Please find below the minimum direct gap, volume per atom and effective electron mass of 9 crystals that contain oxygen, which I calculated with LDA in CP2K 2026.2. The mean atomic mass is simply derived from the formula and is not a calculated result. As a rule, LDA underestimates volumes a little, so the densities it gives are slightly above the measured values. Whether each of these crystals can be made is not something these calculations reveal, and a number of them exist only on paper.

```
crystal            minimum direct gap (eV)  volume per atom (Å³)  electron mass (mₑ)  mean atomic mass (u)
CdH2O2 (P-3m1)                        1.95                   9.3                 0.3                 29.28
ScAl2GaO6 (R3)                        4.62                   9.3                 0.5                 26.46
Zn2SnO4 (Imma)                        0.95                  11.3                 0.2                 44.78
ZrTiSn2O6 (Fm-3m)                     1.66                  12.6                 0.2                 47.25
RbLaSn2O6 (I-42m)                     1.52                  13.1                 0.3                 55.78
SiO2 (P6_222)                         7.13                  13.4                 0.8                 20.03
ZrTi3O8 (Pm)                          3.19                  16.8                 1.6                 30.23
PbO (Pbcm)                            2.21                  18.2                 0.3                111.60
TiO2 (P6_422)                         3.52                  19.1                 1.1                 26.62
```

The 3 crystals that contain titanium have a mean effective electron mass of 1.0 mₑ, the others one of 0.4 mₑ. Crystals with a larger minimum direct gap tend, on the whole, to have a larger effective electron mass as well. An exception can be seen in ScAl2GaO6, whose minimum direct gap (4.62 eV) is larger than that of ZrTi3O8 (3.19 eV), while its effective electron mass (0.5 mₑ) is smaller than that of ZrTi3O8 (1.6 mₑ).